For 11 films that contain nickel we calculated the density of states near the Fermi level and work function with r2SCAN, using VASP, and collected the results in the table below. All crystal structures were first relaxed with PBEsol, and the calculations were then done on those structures.

\begin{tabular}{lrrrr}
\hline
crystal & crystal structure & film & DOS within 0.2 eV of the Fermi level (states/eV per atom) & work function (eV) \\
\hline
ZnNiTe2(10-10) & P-3m1 & 11.0 Å & 0.6 & 4.88 \\
Y3Ga3Ni2Pt4(10-10) & – & 11 Å, Ni at the surface & 0.5 & 3.37 \\
TiAl6Ni(010) & C2/m & 9.8 Å & 0.5 & 4.28 \\
CoNi4(001) & C2/m & 5.2 Å & 1.2 & 4.56 \\
MnFe2NiPt2(110) & P4/mmm & 7.6 Å & 0.7 & 4.73 \\
Ni5Pd(001) & P2/m & 12.2 Å & 1.2 & 4.81 \\
Ni3Te2(010) & P2\_1/m & 5.6 Å & 0.8 & 4.67 \\
Ni3IrSi4(001) & – & 11 Å, Ir at the surface & 0.3 & 4.73 \\
ZrNi(001) & Cmcm & 10.0 Å & 0.8 & 3.93 \\
NiRuSi4(101) & – & 13 Å, Si at the surface & 0.3 & 5.14 \\
KNi2Se2(100) & I4/mmm & 5.8 Å & 1.1 & 3.83 \\
\hline
\end{tabular}

In this table the density of states near the Fermi level and the work function show no clear relation.